Listed below are 8 crystals that contain magnesium with their shear modulus and volume per atom, calculated in SevenNet at the SevenNet-0 level. The mean atomic mass requires no calculation. It is fixed by the formula.

| crystal | structure | shear modulus (GPa) | mean atomic mass (u) | volume per atom (Å³) |
|---|---|---|---|---|
| MgO | rock salt | 88 | 20.2 | 9.63 |
| MgZnSi4O10 | Amm2 | 76 | 22.6 | 9.79 |
| Mg4ZnCdO6 | C2/m | 69 | 30.9 | 10.44 |
| Mg2SiGeN4 | P2_1 | 83 | 25.7 | 11.44 |
| MgNb2O6 | Cmmm | 71 | 34.0 | 11.95 |
| Mg2Zn3CdO6 | C2 | 37 | 37.8 | 13.07 |
| MgHf2Nb | Pmm2 | 18 | 118.5 | 21.04 |
| Mg2Cd2TeSe3 | P3m1 | 13 | 79.7 | 30.15 |

The mean atomic mass and the shear modulus tend to move in opposite directions: where the mean atomic mass is higher, the shear modulus is mostly lower. Mg2SiGeN4 and MgZnSi4O10 depart from this tendency. The mean atomic mass of Mg2SiGeN4 is higher (25.7 u against 22.6 u), but its shear modulus is higher (83 GPa against 76 GPa).

The 5 crystals that contain oxygen have a mean shear modulus of 68 GPa, the others a mean of 38 GPa. The shear modulus is highest for MgO, at 88 GPa, and lowest for Mg2Cd2TeSe3, at 13 GPa.